Transverse speed of sound and lattice parameter c across crystals of space group Pm that contain chlorine

For 10 crystals of space group Pm that contain chlorine, the table gives the transverse speed of sound and lattice parameter c as calculated with PBEsol in the unnamed plane-wave code.

```
crystal       transverse speed of sound (km/s)  c (Å)
LaBr2Cl                                  1.878  7.799
Ba4Cl3F5                                 1.357  9.088
CsKAg4IBrCl4                             0.877  9.107
Cs2Ag4IBrCl4                             0.931  8.815
LaScBr4Cl2                               1.448  8.476
Ba4ClF7                                  1.391  8.450
ScBr2Cl                                  1.439  9.089
Ba4Cl5F3                                 1.625  8.981
La2BrCl5                                 2.089  7.536
La2Br5Cl                                 1.819  7.827
```

La2BrCl5 has the highest transverse speed of sound in the table, 2.089 km/s, and CsKAg4IBrCl4 the lowest transverse speed of sound, 0.877 km/s. Where the lattice parameter c is larger, the transverse speed of sound is usually lower. ScBr2Cl and Cs2Ag4IBrCl4 are an exception. With 9.089 Å against 8.815 Å, ScBr2Cl has the larger lattice parameter c, yet its transverse speed of sound of 1.439 km/s is higher than the 0.931 km/s of Cs2Ag4IBrCl4. The 4 crystals that contain lanthanum have a mean transverse speed of sound of 1.808 km/s, the others one of 1.270 km/s.